Effective electron mass and band gap computed for crystals that contain aluminium

For 6 crystals that contain aluminium, the table reports effective electron mass and band gap as obtained from calculations with LDA. These calculations were carried out in VASP 6.6.1. All calculations start from structures that had been relaxed with PBE. The column of mean atomic masses is derived from the formulas, not from the calculations.

| crystal | structure | electron mass (mₑ) | mean atomic mass (u) | band gap (eV) |
|---|---|---|---|---|
| AlGa4In3O12 | R3 | 0.200 | 42.1 | 1.8 |
| Al2CS | P3m1 | 0.393 | 24.5 | 1.6 |
| ScAlInN3 | P3m1 | 0.512 | 38.1 | 1.6 |
| AlInCdO4 | Imma | 0.209 | 45.5 | 1.3 |
| AlGaWO6 | P-42_1m | 0.704 | 41.8 | 1.2 |
| LiAlIr4O8 | F-43m | 0.530 | 66.5 | 0.8 |

The data show a tendency for the effective electron mass and the band gap to move in opposite directions. A crystal with a larger effective electron mass mostly has a smaller band gap. A counterexample is found in ScAlInN3 and AlInCdO4. With 0.512 mₑ against 0.209 mₑ, ScAlInN3 has the larger effective electron mass. With 1.6 eV against 1.3 eV, its band gap is still larger than that of AlInCdO4. The band gap ranges from 0.8 eV for LiAlIr4O8 to 1.8 eV for AlGa4In3O12. Averaged over the 3 crystals that contain indium, the band gap is 1.6 eV. For the rest of the table the mean is 1.2 eV. Calculations of this kind do not show whether all of these crystals can be made. Some of them exist only on paper.